Mean nearest-neighbour distance, density of states near the Fermi level and formation energy in crystals that contain titanium

Here we compare 15 crystals that contain titanium. We calculate their mean nearest-neighbour distance, density of states near the Fermi level and formation energy with PBE, using VASP 6.6.1.

| crystal | mean nearest-neighbour distance (Å) | DOS within 0.2 eV of the Fermi level (states/eV per atom) | formation energy (eV/atom) |
|---|---|---|---|
| TiTe (NiAs type) | 2.80 | 0.7 | −0.61 |
| TiNbW3N5 (P3m1) | 2.18 | 0.5 | −0.63 |
| ZrTi2Cr2N5 (R3m) | 2.12 | 0.4 | −1.19 |
| ZrTiVN3 (P3m1) | 2.14 | 0.5 | −1.43 |
| Hf3TiCN3 (I4mm) | 2.22 | 0.3 | −1.59 |
| TiAgRu2 (Heusler) | 2.70 | 1.0 | 0.12 |
| TiW5 (Cmmm) | 2.72 | 0.5 | −0.07 |
| ZrTiMn (Imma) | 2.66 | 0.9 | −0.15 |
| LiTiO2 (I4_1/amd) | 2.04 | 0.3 | −2.66 |
| TiNbCo2 (Pmm2) | 2.52 | 1.0 | −0.23 |
| Ti3TaSi3Ge (Pm) | 2.50 | 0.6 | −0.62 |
| HfTi2PbO6 (R32) | 2.03 | 0.5 | −2.50 |
| TiFeSn (half-Heusler) | 2.61 | 1.0 | −0.10 |
| TiW2 (CdI2 type) | 2.74 | 1.1 | −0.07 |
| ZrTiNbN3 (Imm2) | 2.18 | 0.4 | −1.48 |

Where the mean nearest-neighbour distance is larger, the formation energy tends to be higher too. TiTe and TiAgRu2 break the tendency. The mean nearest-neighbour distance is larger for TiTe (2.80 Å, against 2.70 Å), while the formation energy is lower for TiTe (−0.61 eV/atom, against 0.12 eV/atom). We find a further counterexample in Hf3TiCN3 and ZrTi2Cr2N5. The mean nearest-neighbour distance of Hf3TiCN3 is larger (2.22 Å compared with 2.12 Å), but the formation energy of Hf3TiCN3 is lower than that of ZrTi2Cr2N5, at −1.59 eV/atom against −1.19 eV/atom. The formation energy is highest for TiAgRu2 and lowest for LiTiO2: 0.12 eV/atom against −2.66 eV/atom. Splitting the table, we find a mean formation energy of −0.26 eV/atom among the 3 crystals that contain tungsten and −1.04 eV/atom among the remaining ones.